### Computed minimum direct gap, effective electron mass, volume per atom and formation energy of crystals of space group P2

This entry collects minimum direct gap, effective electron mass, volume per atom and formation energy of 18 crystals of space group P2, each obtained with PBEsol in VASP.

| crystal | minimum direct gap (eV) | electron mass (mₑ) | volume per atom (Å³) | formation energy (eV/atom) |
|---|---|---|---|---|
| SiGe3O8 | 2.6 | 0.267 | 8.841 | -1.999 |
| AlCuW2O8 | 0.8 | 2.199 | 10.358 | -2.149 |
| Na6BiSbO8 | 1.3 | 0.419 | 12.733 | -1.589 |
| SiGeSnS6 | 1.1 | 0.218 | 29.866 | -0.220 |
| LaScTaNbO8 | 3.6 | 2.037 | 12.579 | -3.224 |
| TaVAl2O8 | 1.9 | 2.864 | 9.631 | -2.838 |
| TiSn3O8 | 2.5 | 0.319 | 11.520 | -2.094 |
| AuMo2SbO8 | 0.9 | 1.433 | 12.984 | -1.536 |
| Zr3HfO8 | 4.3 | 1.458 | 12.214 | -3.548 |
| SiGeSnSe6 | 0.3 | 0.082 | 35.319 | -0.088 |
| LuScTaNbO8 | 3.7 | 2.622 | 11.944 | -3.248 |
| SiGeSnO6 | 2.9 | 0.495 | 17.273 | -1.932 |
| LaScTa2O8 | 4.0 | 2.362 | 12.643 | -3.261 |
| SiCO4 | 6.5 | 0.574 | 9.594 | -1.893 |
| LaLuTaNbO8 | 3.7 | 2.289 | 12.646 | -3.273 |
| Ga8As5P3 | 0.9 | 0.057 | 21.645 | -0.344 |
| MgCdW2O8 | 3.1 | 2.529 | 11.782 | -2.203 |
| ScNb2InO8 | 3.4 | 1.809 | 11.798 | -2.771 |

The effective electron masses span 0.057 mₑ (Ga8As5P3) to 2.864 mₑ (TaVAl2O8). A higher formation energy generally goes with a smaller effective electron mass across these crystals. The tendency does not hold for MgCdW2O8 and Zr3HfO8. With a higher formation energy (-2.203 eV/atom against -3.548 eV/atom), MgCdW2O8 still has a larger effective electron mass (2.529 mₑ against 1.458 mₑ). TaVAl2O8 is also an exception: its formation energy of -2.838 eV/atom is higher than the -3.273 eV/atom of LaLuTaNbO8, yet its effective electron mass of 2.864 mₑ is larger than that of LaLuTaNbO8 (2.289 mₑ). The 5 crystals that contain tantalum have a mean effective electron mass of 2.435 mₑ, the others one of 0.912 mₑ.